Crystals of space group P6_3/mmc that contain carbon: density, density of states near the Fermi level and lattice parameter a

This table reports calculated density, density of states near the Fermi level and lattice parameter a for 18 crystals of space group P6_3/mmc that contain carbon. The calculations were made with r2SCAN in VASP.

| crystal | density (g/cm³) | DOS within 0.2 eV of the Fermi level (states/eV per atom) | a (Å) |
|---|---|---|---|
| Nb3C2 | 7.49 | 0.61 | 3.174 |
| Mo3C2 | 8.50 | 0.57 | 3.095 |
| V2GaC | 6.46 | 0.57 | 2.920 |
| Hf2ZnC | 11.11 | 0.48 | 3.253 |
| Mo2AlC | 7.25 | 0.45 | 3.012 |
| Ti2SnC | 6.30 | 0.44 | 3.169 |
| Nb2CS | 6.92 | 0.42 | 3.323 |
| Ta2CS | 12.29 | 0.39 | 3.320 |
| Nb2AlC | 6.43 | 0.37 | 3.102 |
| Hf2SnC | 11.73 | 0.35 | 3.331 |
| Nb2PC | 6.96 | 0.31 | 3.305 |
| Hf2AlC | 9.97 | 0.28 | 3.259 |
| Zr2TlC | 8.92 | 0.27 | 3.380 |
| Zr2InC | 6.97 | 0.26 | 3.364 |
| Zr2CO | 6.81 | 0.25 | 3.249 |
| Hf2TlC | 13.47 | 0.23 | 3.329 |
| HfC | 10.75 | 0.07 | 3.834 |
| SnCN2 | 4.01 | 0.04 | 3.891 |

- The density of states near the Fermi level ranges from 0.04 states/eV per atom for SnCN2 to 0.61 states/eV per atom for Nb3C2.
- The table shows a general trend of smaller lattice parameters a in crystals with higher densities of states near the Fermi level.
- Compared with Zr2CO, Nb2CS has a higher density of states near the Fermi level, 0.42 states/eV per atom against 0.25 states/eV per atom. Its lattice parameter a, however, is larger: 3.323 Å for Nb2CS and 3.249 Å for Zr2CO.
- Nb3C2 and Mo2AlC form another exception. In my results the density of states near the Fermi level of Nb3C2 is 0.61 states/eV per atom and that of Mo2AlC is 0.45 states/eV per atom, making it the higher density of states near the Fermi level of the two. The lattice parameter a of Nb3C2, however, is 3.174 Å, which is larger than the 3.012 Å found for Mo2AlC.